Here we consider 18 crystals of space group P-3m1 and report their formation energy, mean nearest-neighbour distance and density, which were calculated at the r2SCAN level with GPAW. The mean atomic mass is not a result of the calculations but follows directly from the chemical formula.

| crystal | formation energy (eV/atom) | mean nearest-neighbour distance (Å) | mean atomic mass (u) | density (g/cm³) |
|---|---|---|---|---|
| Mg2AlGaAu4 | -0.4935 | 2.71 | 117 | 10.69 |
| LuY2Cd3 | -0.3964 | 3.18 | 115 | 7.54 |
| LaY2Cd3 | -0.3870 | 3.22 | 109 | 6.56 |
| Cu2Ir | 0.0577 | 2.56 | 106 | 13.88 |
| Rb2PtGe2 | -0.1263 | 2.76 | 102 | 4.03 |
| Ta4V6SiGe | -0.3233 | 2.60 | 94 | 10.52 |
| Ba3SeO2 | -2.4823 | 2.91 | 87 | 5.58 |
| Ta2MoC3 | -0.4463 | 2.21 | 82 | 12.58 |
| TiNb3Al2Ru6 | -0.6827 | 2.66 | 82 | 9.24 |
| TaVC | -0.5980 | 2.11 | 81 | 10.85 |
| AlInAs2 | -0.1827 | 2.70 | 73 | 5.85 |
| TaNb2N3 | -1.0692 | 2.19 | 68 | 10.58 |
| Hf2SnO6 | -3.0083 | 2.18 | 64 | 9.76 |
| Ti3BeGa2 | -0.3013 | 2.64 | 49 | 5.51 |
| Ti3Nb3C4 | -0.6594 | 2.13 | 47 | 6.10 |
| ZrTi2C3 | -0.9850 | 2.22 | 37 | 5.54 |
| MgSc2C2 | -0.2977 | 2.35 | 28 | 3.43 |
| TiSiO4 | -2.9720 | 1.69 | 23 | 1.91 |

Of all entries, LaY2Cd3 shows the largest mean nearest-neighbour distance and TiSiO4 the smallest. A higher mean atomic mass generally goes along with a larger mean nearest-neighbour distance in this set. An example of an exception is provided by TaVC and MgSc2C2. The mean atomic mass is higher for TaVC (81 u) than for MgSc2C2 (28 u), but the mean nearest-neighbour distance is smaller for TaVC, at 2.11 Å against 2.35 Å.